The table below lists the calculated outward shift of the neighbours and defect formation energy of 13 point defects in crystals that contain copper. All values were obtained with PET-OMat-S in UPET 0.3.1.

| crystal | crystal structure | defect | mean outward shift of neighbours (Å) | defect formation energy (eV) |
|---|---|---|---|---|
| NbCuPd6 | P4/mmm | Nb vacancy, cell of 31 atoms | 0.0 | 3.276 |
| Zn2InCuSe4 | I-42m | Cu-on-Se antisite, cell of 32 atoms | 0.0 | 3.147 |
| Zr2CuSb3 | P-4m2 | Zr vacancy, cell of 23 atoms | 0.0 | 2.888 |
| MgCuP | Pnma | P vacancy, cell of 23 atoms | -0.1 | 2.203 |
| Li2CuS2 | P-4m2 | Cu vacancy, cell of 29 atoms | 0.3 | 1.724 |
| Co2CuS4 | spinel | Cu vacancy, cell of 27 atoms | 0.0 | 1.349 |
| TiCu | WC type | Cu vacancy, cell of 35 atoms | 0.0 | 1.198 |
| Al3Ni2Cu | Cmmm | Cu-on-Ni antisite, cell of 24 atoms | 0.0 | 0.907 |
| NiCuSe2 | P3m1 | Ni vacancy (next to 3 Ni and 3 Se), cell of 35 atoms | 0.1 | 0.442 |
| AlCuAg | P3m1 | Ag-on-Al antisite, cell of 27 atoms | 0.0 | 0.173 |
| AlCu3 | P4/mmm | Al-on-Cu antisite (site 2 of 2), cell of 32 atoms | 0.0 | -0.266 |
| Al4CuRu | I422 | Ru-on-Cu antisite, cell of 24 atoms | 0.0 | -0.403 |
| AlInCu2O4 | P-3m1 | Al-on-In antisite, cell of 32 atoms | -0.2 | -4.069 |

No clear connection between the outward shift of the neighbours and the defect formation energy emerges from these values. The defect formation energy ranges from -4.069 eV for the Al-on-In antisite in AlInCu2O4 up to 3.276 eV for the Nb vacancy in NbCuPd6. The defects studied carry no charge, and their energies are for atoms exchanged with the pure elements.